The Debye temperature, elastic constant C33 and volume per atom were calculated for 10 crystals of three elements. The method is PET-OMat-S. The program is UPET.

| crystal | structure | elastic Debye temperature (K) | C33 (GPa) | volume per atom (Å³) |
|---|---|---|---|---|
| AlCuPd2 | I4/mmm | 344.6 | 183.79 | 13.932 |
| FeCoN2 | P-4m2 | 444.3 | 306.41 | 9.512 |
| Ti3Rh2Mo | P4/mmm | 343.8 | 319.96 | 15.228 |
| CoMoGe | P-62m | 427.6 | 290.91 | 13.534 |
| Li4WO4 | I4/m | 398.0 | 98.03 | 10.732 |
| RbAl6Au4 | P-6m2 | 252.8 | 113.79 | 19.198 |
| Mg3Zn2O5 | R-3m | 637.6 | 302.46 | 9.871 |
| ZnCdTe2 | R3m | 179.0 | 72.61 | 32.891 |
| MnCo3Ni | R3m | 493.9 | 331.75 | 10.844 |
| TaSiC2 | P-4m2 | 391.5 | 311.69 | 12.395 |

Crystals with a larger volume per atom mostly have a lower Debye temperature. One exception is CoMoGe. It has a larger volume per atom than Li4WO4 (13.534 Å³ against 10.732 Å³), but a higher Debye temperature (427.6 K against 398.0 K). The volume per atom ranges from 9.512 Å³ for FeCoN2 to 32.891 Å³ for ZnCdTe2.